**Calculated distance to the site's neighbours and change in volume per atom of point defects in crystals that contain carbon**

The table below lists the distance to the site's neighbours and change in volume per atom of 14 point defects in crystals that contain carbon, all calculated with PET-OMat-S in UPET 0.3.1.

| crystal | crystal structure | defect | mean distance to neighbours (Å) | change in volume (%) |
|---|---|---|---|---|
| MgBC | P-6m2 | 12.5% Cl | 1.8319 | 43.437 |
| Hf5Nb3C8 | P4/mmm | 12.5% P | 2.4255 | 5.833 |
| Ti5C2N3 | C2/m | Pb-doped, cell of 30 atoms | 2.2837 | 3.417 |
| Si6GeC5 | Pmm2 | 8.33% Ga | 2.0057 | 1.339 |
| Si3C2 | R3m | 6.25% B | 1.6803 | 1.038 |
| SnC | P3m1 | 8.33% N | 1.5324 | 0.178 |
| Si3C | P3m1 | 8.33% N | 2.0288 | 0.008 |
| NbWSi3C5 | P3m1 | Ta-doped, cell of 40 atoms | 2.0877 | -0.047 |
| Hf2Ti4C3N3 | Cm | 12.5% Fe | 2.2334 | -0.234 |
| TiNbCN | P-6m2 | 16.7% Mn | 2.0610 | -0.342 |
| Ta3WC2 | P3m1 | Ti-doped, cell of 24 atoms | 2.1486 | -0.459 |
| Ti2CN | Pmm2 | 12.5% O | 2.2066 | -0.519 |
| TaC | rock salt | Mn-doped, cell of 32 atoms | 2.1901 | -0.864 |
| B13C2 | R-3m | 7.69% N | 1.7818 | -2.390 |

Looking down the change in volume per atom column, the largest value belongs to MgBC with 12.5% Cl (43.437 %) and the smallest to B13C2 with 7.69% N (-2.390 %). For this set, the change in volume per atom and the distance to the site's neighbours appear to be unrelated.